PBEsol calculations with FLEUR MaX-R8.1 were performed for 7 crystals of space group P4mm that contain oxygen, and the resulting band gaps are given in the table. Prior to these calculations, all structures were relaxed with r2SCAN. The mean atomic mass column is determined by the formula of each crystal, not by the calculations.

| crystal | mean atomic mass (u) | band gap (eV) |
|---|---|---|
| CaTiO3 | 27.2 | 2.16 |
| Ba2TiSnO6 | 53.7 | 2.48 |
| LaAg2SbSe2O2 | 83.3 | 0.00 |
| La2SnPbO2 | 106.0 | 0.00 |
| LaInAg2Se2O2 | 82.4 | 0.00 |
| LaAg2BiSe2O2 | 94.2 | 0.31 |
| BaTiO3 | 46.6 | 1.82 |

For the 4 crystals that contain lanthanum, the band gap averages 0.08 eV, against 2.15 eV for all other entries. A higher mean atomic mass is generally accompanied by a smaller band gap, although the trend is not strict. This tendency is not followed by LaAg2BiSe2O2 and LaInAg2Se2O2. Although the mean atomic mass of LaAg2BiSe2O2 is higher (94.2 u against 82.4 u), its band gap of 0.31 eV is larger than the 0.00 eV of LaInAg2Se2O2.